Bulk modulus, elastic constant C33, density and elastic constant C44 in crystals that contain lithium, computed values

Below are bulk modulus, elastic constant C33, density and elastic constant C44 for 8 crystals that contain lithium. All numbers come from SevenNet-0 calculations run in SevenNet.

| crystal | structure | bulk modulus (GPa) | C33 (GPa) | density (g/cm³) | C44 (GPa) |
|---|---|---|---|---|---|
| NaLiI6O16 | P-4 | 20 | 35.75 | 4.37 | 5 |
| LiGaS2 | R3m | 28 | 40.88 | 2.82 | 11 |
| LiGaSe2 | R3m | 30 | 45.15 | 4.03 | 10 |
| Li2Cu4BiAsO8 | P4mm | 57 | 60.60 | 5.70 | 21 |
| LiTaSe2 | P6_3/mmc | 62 | 94.32 | 7.77 | 17 |
| LiZn5O3F5 | R3m | 94 | 141.88 | 4.72 | 23 |
| Li2ScInO4 | I-4m2 | 96 | 80.45 | 4.54 | 65 |
| LiSn2BiO6 | R3 | 105 | 155.72 | 7.01 | 54 |

Broadly, where the bulk modulus is higher, the elastic constant C33 is higher too. Not every pair fits. Li2ScInO4 has 96 GPa for the bulk modulus and LiTaSe2 has 62 GPa, but the elastic constant C33 of Li2ScInO4 (80.45 GPa) is lower than that of LiTaSe2 (94.32 GPa). Averaged over the 5 crystals that contain oxygen, the bulk modulus is 74 GPa, against 40 GPa for the rest. Between NaLiI6O16 (20 GPa) and LiSn2BiO6 (105 GPa) lies the whole spread of bulk modulus in this table.